Crystals of three elements and their calculated mean nearest-neighbour distance, shear modulus, formation energy and bulk modulus

Calculated values of the mean nearest-neighbour distance, shear modulus, formation energy and bulk modulus are reported here for 9 crystals of three elements. All calculations used PET-OMAD-S as implemented in UPET 0.3.1.

| crystal | structure | mean nearest-neighbour distance (Å) | shear modulus (GPa) | formation energy (eV/atom) | bulk modulus (GPa) |
|---|---|---|---|---|---|
| ScInN2 | P4/nmm | 2.22 | 112 | -0.9380 | 183.08 |
| Ta5NbC3 | P31m | 2.18 | 105 | -0.6351 | 223.43 |
| Nb4AsP3 | Cm | 2.53 | 89 | -1.0012 | 171.97 |
| Re3Sb2S3 | P-62m | 2.47 | 66 | 0.2499 | 155.01 |
| Ta4Si3Ge | Cmmm | 2.58 | 63 | -0.2480 | 180.39 |
| Ca2AsP5 | Cm | 2.39 | 22 | -0.6451 | 51.12 |
| La4SbP3 | Pm-3m | 3.06 | 17 | -1.2574 | 75.88 |
| Mg5Se4S | I-4m2 | 2.54 | 13 | -1.2508 | 47.44 |
| ScAlSb2 | R3m | 2.70 | 7 | -0.2138 | 46.49 |

The formation energy ranges from -1.2574 eV/atom for La4SbP3 to 0.2499 eV/atom for Re3Sb2S3. No clear relation between mean nearest-neighbour distance and formation energy is evident in this table. Averaged over the 3 crystals that contain phosphorus, the formation energy is -0.9679 eV/atom. For the remaining crystals the mean is -0.5060 eV/atom.